Calculations with AM05 in SIESTA supply the density of states near the Fermi level and volume per atom of 13 crystals of space group Cmmm, which the following table sets side by side. Unlike the other columns, the mean atomic mass needs no calculation beyond the formula itself.

```
crystal    DOS within 0.2 eV of the Fermi level (states/eV per atom)  mean atomic mass (u)  volume per atom (Å³)
TaBiSe4                                                         0.23                   118                28.173
ZnCd3Te4                                                        0.30                   114                26.011
SrCd2S3                                                         0.13                    68                25.422
Au3SnSb2                                                        0.48                   159                22.017
VSnS4                                                           0.46                    50                20.642
Zr2InCuAu                                                       0.66                   112                18.833
TaAg                                                            0.64                   144                17.063
TaNbMo2                                                         0.66                   116                16.331
NbWMo2                                                          0.45                   117                15.923
AgRe                                                            0.77                   147                15.577
Pt3Rh                                                           1.81                   172                14.541
CuPt3                                                           0.81                   162                14.110
FeNi2                                                           0.81                    58                10.617
```

- Crystals with a larger volume per atom mostly have a lower density of states near the Fermi level.
- Compare Zr2InCuAu with NbWMo2. The volume per atom is larger for Zr2InCuAu, 18.833 Å³ against 15.923 Å³, and still the density of states near the Fermi level of Zr2InCuAu is higher: 0.66 states/eV per atom against 0.45 states/eV per atom.
- Pt3Rh has the highest density of states near the Fermi level in the table, 1.81 states/eV per atom, while SrCd2S3 has the lowest, 0.13 states/eV per atom.